## Survey of formation energy and volume per atom across crystals of space group R3m

Calculations with SevenNet-l3i5 in SevenNet give the formation energy and volume per atom of 19 crystals of space group R3m. The table collects the results. The mean atomic mass depends only on the formula. It is therefore not an outcome of the calculations.

```
crystal       mean atomic mass (u)  formation energy (eV/atom)  volume per atom (Å³)
SiC3                         16.03                      0.4991                  7.97
TiNbCN                       41.70                     -1.0610                 10.67
ScAlMgO4                     22.89                     -3.0976                 11.05
MgZnO2                       30.42                     -2.0239                 12.33
GaInCdO4                     51.56                     -1.4955                 13.32
NiS                          45.38                     -0.3703                 13.79
ZrMoSiC                      56.82                     -0.5262                 14.46
ZrNbPb2O6                    69.45                     -2.1609                 14.60
PbZrO3                       69.28                     -2.4333                 15.31
Hf5AlSiC3                    98.36                     -0.8395                 15.58
Ag2Sn2C3                     69.88                      1.1121                 15.96
Pd5SiPb                     109.63                     -0.3213                 17.03
CoRuSi2Sb2                   76.62                     -0.2933                 17.28
Al2SbAs                      62.66                     -0.3019                 27.08
SnPbTeS                     121.39                     -0.4015                 29.64
Al2In3Sb3As2                 91.35                     -0.1737                 30.94
CuSbTe2                     110.13                      0.0169                 32.12
Li3NbTe3S                    66.07                     -0.8012                 32.68
K2Ba3Sr3                     94.13                      0.0863                 59.27
```

On the whole, the volume per atom is larger where the mean atomic mass is higher. This is a tendency, not a law. Hf5AlSiC3 is an exception. Its mean atomic mass is higher than that of Li3NbTe3S (98.36 u against 66.07 u). Yet its volume per atom, 15.58 Å³, is smaller than that of Li3NbTe3S, 32.68 Å³. The volume per atom spans a range from 7.97 Å³ for SiC3 to 59.27 Å³ for K2Ba3Sr3.